The following table gives calculated substitution energy, distance to the site's neighbours and change in volume per atom for 8 arsenic-doped crystals. The calculations used PBEsol and were carried out in Quantum ESPRESSO 7.5.

| crystal | crystal structure | defect | substitution energy (eV) | mean distance to neighbours (Å) | change in volume (%) |
|---|---|---|---|---|---|
| Nb4CoP | P4/mcc | As-doped, cell of 24 atoms | 1.1 | 2.6399 | 1.216 |
| Cd2HgSe3 | I-4m2 | As-doped, cell of 30 atoms | 1.9 | 2.5738 | -0.307 |
| Li2MgSi | P-43m | As-doped, cell of 32 atoms | -0.8 | 2.9801 | 0.608 |
| LaSn3 | Cu3Au type | As-doped, cell of 32 atoms | 0.0 | 3.3040 | -0.870 |
| InN | wurtzite | As-doped, cell of 36 atoms | 1.2 | 2.4949 | 3.459 |
| Ti2Si3Ge | C222_1 | As-doped, cell of 24 atoms | -0.3 | 2.8508 | -0.119 |
| BaSrTi2O6 | Pmm2 | As-doped, cell of 30 atoms | 8.0 | 2.4624 | 9.112 |
| ZrHf5N6 | P2/m | As-doped, cell of 24 atoms | 5.2 | 2.4801 | 5.606 |

The table shows an inverse tendency between distance to the site's neighbours and substitution energy. A larger distance to the site's neighbours mostly comes with a lower substitution energy. As-doped Cd2HgSe3 and As-doped InN go against this tendency. The distance to the site's neighbours of As-doped Cd2HgSe3 (2.5738 Å) is larger than that of As-doped InN (2.4949 Å), yet its substitution energy (1.9 eV) is higher than the substitution energy of As-doped InN (1.2 eV). Compare As-doped InN (distance to the site's neighbours 2.4949 Å) with As-doped ZrHf5N6 (distance to the site's neighbours 2.4801 Å). The distance to the site's neighbours is nearly the same, yet the substitution energy is 1.2 eV in one case and 5.2 eV in the other. The substitution energy spans a range from -0.8 eV for As-doped Li2MgSi up to 8.0 eV for As-doped BaSrTi2O6. Each defect is taken as neutral, and its energy is given for exchange of atoms with the pure elements.